## Density and lattice parameter a for crystals with the rock-salt structure

This table holds calculated density and lattice parameter a of 12 crystals with the rock-salt structure. Method: revPBE+D3(BJ), program: GPAW 26.7.0. The atomic mass column is taken from the chemical formula alone.

| crystal | density (g/cm³) | mean atomic mass (u) | a (Å) |
|---|---|---|---|
| AlN | 4.2 | 20.49 | 4.02 |
| TiC | 5.1 | 29.94 | 4.28 |
| TaN | 15.5 | 97.48 | 4.37 |
| NbC | 8.1 | 52.46 | 4.42 |
| ZrN | 7.5 | 52.62 | 4.53 |
| ZrC | 6.8 | 51.62 | 4.65 |
| LiCl | 2.2 | 21.20 | 5.02 |
| MnS | 4.6 | 43.50 | 5.02 |
| ScS | 3.8 | 38.51 | 5.12 |
| ZrS | 6.1 | 61.64 | 5.13 |
| YSb | 6.2 | 105.33 | 6.09 |
| SnTe | 6.7 | 123.16 | 6.25 |

Where the density is higher, the mean atomic mass is usually higher too. An exception: NbC has a higher density than YSb (8.1 g/cm³ against 6.2 g/cm³), while its mean atomic mass is lower (52.46 u against 105.33 u). Density is mean atomic mass over volume per atom. For YSb the mass is larger, but the volume, 28.27 Å³ against 10.82 Å³ for NbC, is larger still. So YSb is less dense. ZrS and YSb have nearly the same density, 6.1 g/cm³ and 6.2 g/cm³, but their mean atomic mass differs clearly: 61.64 u against 105.33 u.